Results for point defects in crystals that contain bismuth: outward shift of the neighbours, defect formation energy and maximum gap near the Fermi level

The table that follows gives calculated values of outward shift of the neighbours, defect formation energy and maximum gap near the Fermi level for 20 point defects in crystals that contain bismuth. All calculations were run in CP2K with LDA.

<table>
<tr><th>crystal</th><th>crystal structure</th><th>defect</th><th>mean outward shift of neighbours (Å)</th><th>defect formation energy (eV)</th><th>max. gap near the Fermi level (eV)</th></tr>
<tr><td>SnBi4Te7</td><td>P-3m1</td><td>Bi-on-Te antisite (site 1 of 4), cell of 36 atoms</td><td>-0.03</td><td>1.11</td><td>0.209</td></tr>
<tr><td>BiSb3Te4Se2</td><td>Cm</td><td>Te vacancy (site 1 of 4), cell of 29 atoms</td><td>-0.15</td><td>1.45</td><td>0.214</td></tr>
<tr><td>SnBiSbSe4</td><td>R3m</td><td>Bi vacancy, cell of 27 atoms</td><td>0.05</td><td>1.97</td><td>0.265</td></tr>
<tr><td>Bi4Se3</td><td>R-3m</td><td>Bi vacancy (next to 6 Se), cell of 27 atoms</td><td>0.09</td><td>1.23</td><td>0.273</td></tr>
<tr><td>BiSb3Te6</td><td>R3m</td><td>Te vacancy (site 6 of 6), cell of 29 atoms</td><td>-0.12</td><td>1.83</td><td>0.279</td></tr>
<tr><td>CuBiSCl2</td><td>Cmcm</td><td>Bi-on-S antisite, cell of 30 atoms</td><td>0.33</td><td>2.13</td><td>0.290</td></tr>
<tr><td>BiSbTe2Se</td><td>P1</td><td>Se vacancy (next to 2 Bi and 1 Sb), cell of 29 atoms</td><td>-0.09</td><td>1.47</td><td>0.297</td></tr>
<tr><td>GeBiSb3Te7</td><td>P3m1</td><td>Sb vacancy (site 2 of 3), cell of 35 atoms</td><td>-0.03</td><td>1.71</td><td>0.306</td></tr>
<tr><td>BiSb3Se6</td><td>–</td><td>Se vacancy (site 1 of 6), sheet, cell of 19 atoms</td><td>-0.06</td><td>1.39</td><td>0.345</td></tr>
<tr><td>SnBiSbTe4</td><td>R3m</td><td>Bi vacancy, cell of 27 atoms</td><td>-0.02</td><td>1.62</td><td>0.355</td></tr>
<tr><td>GeBi2Te4</td><td>R3m</td><td>Ge-on-Bi antisite (site 2 of 2), cell of 28 atoms</td><td>-0.11</td><td>0.35</td><td>0.377</td></tr>
<tr><td>BiSb5Te6Se3</td><td>Cm</td><td>Te vacancy (site 5 of 6), cell of 44 atoms</td><td>-0.11</td><td>1.60</td><td>0.382</td></tr>
<tr><td>AgBiS2</td><td>R-3m</td><td>Ag vacancy, cell of 27 atoms</td><td>0.16</td><td>0.18</td><td>0.404</td></tr>
<tr><td>TlBiTeSe</td><td>R3m</td><td>Bi vacancy, cell of 27 atoms</td><td>0.07</td><td>2.44</td><td>0.414</td></tr>
<tr><td>Bi3SbTe6</td><td>–</td><td>Te vacancy (site 1 of 6), sheet, cell of 19 atoms</td><td>-0.07</td><td>1.35</td><td>0.478</td></tr>
<tr><td>GeBiSbTe4</td><td>R3m</td><td>Bi vacancy, cell of 27 atoms</td><td>-0.03</td><td>1.80</td><td>0.521</td></tr>
<tr><td>BiSbSe3</td><td>–</td><td>Se vacancy (next to 3 Bi and 3 Sb), sheet, cell of 34 atoms</td><td>-0.10</td><td>1.79</td><td>0.579</td></tr>
<tr><td>BiSbTeSe2</td><td>–</td><td>Sb vacancy, sheet, cell of 19 atoms</td><td>-0.04</td><td>2.54</td><td>0.662</td></tr>
<tr><td>Bi3SbTe4SeS</td><td>–</td><td>Sb-on-Bi antisite (next to 1 Se and 5 Te), sheet, cell of 20 atoms</td><td>-0.05</td><td>0.18</td><td>0.766</td></tr>
<tr><td>Bi2I5Br</td><td>Cm</td><td>Br-on-I antisite (site 1 of 3), cell of 24 atoms</td><td>-0.01</td><td>-0.27</td><td>1.978</td></tr>
</table>

The largest maximum gap near the Fermi level in the table, 1.978 eV, belongs to the Br-on-I antisite in Bi2I5Br, whereas the Bi-on-Te antisite in SnBi4Te7 has the smallest, 0.209 eV. Across these crystals, defect formation energy and maximum gap near the Fermi level appear to vary independently of one another. A close match in maximum gap near the Fermi level does not guarantee a similar defect formation energy. For the Ge-on-Bi antisite in GeBi2Te4 and the Te vacancy in BiSb5Te6Se3, the maximum gap near the Fermi level is 0.377 eV and 0.382 eV, whereas the defect formation energy is 0.35 eV and 1.60 eV.

Each defect is taken as neutral, and its energy is stated for atoms exchanged with the pure elements.